# Maximum shift of a host atom and outward shift of the neighbours in a set of germanium vacancies in crystals that contain tin

Below are the maximum shift of a host atom and outward shift of the neighbours of 17 germanium vacancies in crystals that contain tin. We calculated them with GFN1-xTB, using tblite 0.8.0.

\begin{tabular}{lrrrr}
\hline
crystal & crystal structure & defect & max. shift of a host atom (Å) & mean outward shift of neighbours (Å) \\
\hline
SiGeSn2 & P-4m2 & Ge vacancy, +0.5\% biaxial strain in the (001) plane, cell of 31 atoms & 0.7 & -0.719 \\
GeSn & zinc blende & Ge vacancy, cell of 31 atoms & 0.7 & -0.716 \\
SiGe3Sn4 & Pm & Ge vacancy (site 3 of 3), cell of 31 atoms & 0.7 & -0.709 \\
Si3Ge2SnC2 & P3m1 & Ge vacancy (3-fold site), cell of 31 atoms & 0.6 & -0.631 \\
Si3Ge4Sn3 & Cm & Ge vacancy (next to 3 Ge and 1 Si), cell of 29 atoms & 2.3 & -0.631 \\
Ge11Sn5 & Pmm2 & Ge vacancy (site 4 of 7), cell of 31 atoms & 0.9 & -0.597 \\
SiGe4Sn3 & P3m1 & Ge vacancy (site 3 of 4), cell of 31 atoms & 2.4 & -0.548 \\
Si5Ge8Sn3 & Cm & Ge vacancy (site 5 of 8), cell of 31 atoms & 2.0 & -0.526 \\
Ge7Sn & Pmn2\_1 & Ge vacancy (site 1 of 7), cell of 31 atoms & 2.0 & -0.522 \\
Si2Ge3Sn & Imm2 & Ge vacancy (next to 2 Ge and 2 Sn), cell of 29 atoms & 0.6 & -0.322 \\
Ge3Sn & P-4m2 & Ge vacancy (next to 2 Ge and 2 Sn), cell of 31 atoms & 0.6 & -0.287 \\
Ge4Sn & Imm2 & Ge vacancy (site 5 of 5), cell of 29 atoms & 0.3 & -0.196 \\
Ge15Sn & P3m1 & Ge vacancy (site 1 of 15), cell of 47 atoms & 0.2 & -0.173 \\
SiGe2Sn & P3m1 & Ge vacancy (next to 3 Ge and 1 Sn), cell of 31 atoms & 0.6 & -0.168 \\
SiGe7Sn2 & Cm & Ge vacancy (site 7 of 7), cell of 29 atoms & 0.2 & -0.134 \\
Si2GeSn & Pmm2 & Ge vacancy, cell of 31 atoms & 0.6 & -0.099 \\
SiGe6Sn & P3m1 & Ge vacancy (site 2 of 6), cell of 31 atoms & 0.2 & -0.042 \\
\hline
\end{tabular}

Of all the crystals here, the Ge vacancy in SiGe6Sn has the largest outward shift of the neighbours: -0.042 Å. At the other end sits the Ge vacancy in SiGeSn2, with -0.719 Å. On the whole, a crystal with a larger maximum shift of a host atom has a smaller outward shift of the neighbours. This is a tendency, not a law. The Ge vacancy in SiGe4Sn3 is an exception. Its maximum shift of a host atom is larger than that of the Ge vacancy in SiGeSn2 (2.4 Å against 0.7 Å). Yet its outward shift of the neighbours is larger: -0.548 Å against -0.719 Å.